Formation energy, volume per atom and density of crystals that contain cadmium

I ran 9 crystals that contain cadmium through VASP at the PBE level. The table gives their formation energy, volume per atom and density. The mean atomic mass only depends on the formula. It isn't one of the calculated values.

| crystal | structure | formation energy (eV/atom) | volume per atom (Å³) | density (g/cm³) | mean atomic mass (u) |
|---|---|---|---|---|---|
| ZnAlGa3CdO8 | Cm | −1.781 | 11.1 | 5.792 | 39 |
| ZnCdO2 | P6_3mc | −1.171 | 14.6 | 5.958 | 52 |
| ZnCd4O5 | I4/mmm | −1.035 | 13.1 | 7.556 | 60 |
| Mn2ZnCdSe4 | Pm | −0.520 | 26.2 | 4.783 | 75 |
| Cd4Hg2SeS5 | P3m1 | −0.457 | 27.0 | 5.588 | 91 |
| Cd8Te3Se3S2 | Pm | −0.537 | 31.1 | 5.276 | 99 |
| Cd6Te3SeS2 | P31m | −0.506 | 31.6 | 5.254 | 100 |
| NbCdSb2 | P3m1 | 0.312 | 28.2 | 6.605 | 112 |
| Lu2ScCd9 | P-3m1 | −0.193 | 23.1 | 8.436 | 117 |

Crystals with a larger volume per atom mostly have a higher mean atomic mass as well. It's a tendency, not a rule. Cd8Te3Se3S2 and Lu2ScCd9 go against this. Cd8Te3Se3S2 has the larger volume per atom of the two (31.1 Å³ against 23.1 Å³), but its mean atomic mass is lower: 99 u against 117 u. PBE tends to give slightly larger volumes than measured, so slightly lower densities.